### Crystals of space group P-3m1 and their net spin moments per atom

The table holds calculated net spin moments per atom. It covers 10 crystals of space group P-3m1. The calculations used PBE in CP2K 2026.2. The mass column needs no calculation. The formula fixes it.

```
crystal    net moment per atom (μB)  mean atomic mass (u)
MnCdS2                        1.250                    58
Mn3Cu3Sn2                     1.106                    74
ScTiAl2O6                     0.100                    24
CaMn2Sb2                      0.000                    79
LaYTi2O6                      0.036                    42
YScMn2O6                      0.800                    34
Sr2ZrVS6                      0.079                    51
Ni2Ag3                        0.086                    88
VCuS2                         0.498                    45
NbMnP2                        0.537                    52
```

Of all entries, MnCdS2 has the largest net spin moment per atom: 1.250 μB. At the other end is CaMn2Sb2, with 0.000 μB. Sorting by net spin moment per atom gives no clear order in the mean atomic mass.

Some of these crystals exist only as calculations. Whether all of them can be made is not shown here.